**Calculated Poisson's ratio, minimum optical phonon frequency, Young's modulus and density for crystals of space group Pm-3m**

The following table gives calculated values of Poisson's ratio, minimum optical phonon frequency, Young's modulus and density for 12 crystals of space group Pm-3m. All calculations used r2SCAN and were run in VASP.

| crystal | Poisson's ratio | min. optical phonon at Γ (cm⁻¹) | Young's modulus (GPa) | density (g/cm³) |
|---|---|---|---|---|
| HfV3C4 | 0.2132 | 171.44 | 494.7 | 7.96 |
| ZrV3C4 | 0.2151 | 165.24 | 474.8 | 6.04 |
| BaB6 | 0.1457 | 191.03 | 318.1 | 4.32 |
| SrB6 | 0.1900 | 170.03 | 284.5 | 3.44 |
| CaB6 | 0.2505 | 138.32 | 230.6 | 2.46 |
| Lu3TlC | 0.1644 | 78.88 | 190.9 | 11.41 |
| Sc3AlO | 0.2395 | 230.00 | 170.4 | 3.51 |
| Sc3InO | 0.2405 | 152.69 | 164.4 | 5.03 |
| Ca3SiO | 0.1704 | 128.71 | 130.9 | 2.62 |
| Ca3GeO | 0.1663 | 96.38 | 129.1 | 3.31 |
| Ca3SnO | 0.1686 | 102.30 | 120.3 | 3.76 |
| Ba3SnO | 0.2205 | 44.13 | 68.1 | 5.56 |

A higher Young's modulus mostly goes with a higher minimum optical phonon frequency in this table. Compare ZrV3C4 and Sc3AlO: the Young's modulus is 474.8 GPa for ZrV3C4 and 170.4 GPa for Sc3AlO, so ZrV3C4 has the higher Young's modulus. Its minimum optical phonon frequency, however, is lower: 165.24 cm⁻¹ against 230.00 cm⁻¹.